## Computed mean nearest-neighbour distance and density across crystals of space group P-4m2 that contain tin

Here we compare mean nearest-neighbour distance and density for 11 crystals of space group P-4m2 that contain tin. The values come from calculations with LDA, run in GPAW 26.7.0.

| crystal | mean nearest-neighbour distance (Å) | density (g/cm³) |
|---|---|---|
| Ba3Sr3SnPbO2 | 2.79 | 6.0 |
| SiSn3 | 2.65 | 5.4 |
| SiGeSn2 | 2.59 | 5.2 |
| CdSnAs2 | 2.59 | 5.9 |
| HgSnS2 | 2.59 | 5.7 |
| Si5Sn3 | 2.50 | 4.2 |
| Si3Sn | 2.42 | 3.7 |
| Si7Sn | 2.38 | 3.1 |
| SiSn2C | 2.31 | 5.6 |
| ZnSnO2 | 2.07 | 6.4 |
| Hf3SnO8 | 2.04 | 10.1 |

Hf3SnO8 has the highest density in the table, at 10.1 g/cm³. Si7Sn has the lowest density, at 3.1 g/cm³. No clear link between mean nearest-neighbour distance and density appears here. By mean nearest-neighbour distance, ZnSnO2 and Hf3SnO8 are almost equal (2.07 Å and 2.04 Å). By density, they are not: 6.4 g/cm³ against 10.1 g/cm³. The 3 crystals that contain oxygen have a mean density of 7.5 g/cm³. The others average 4.9 g/cm³.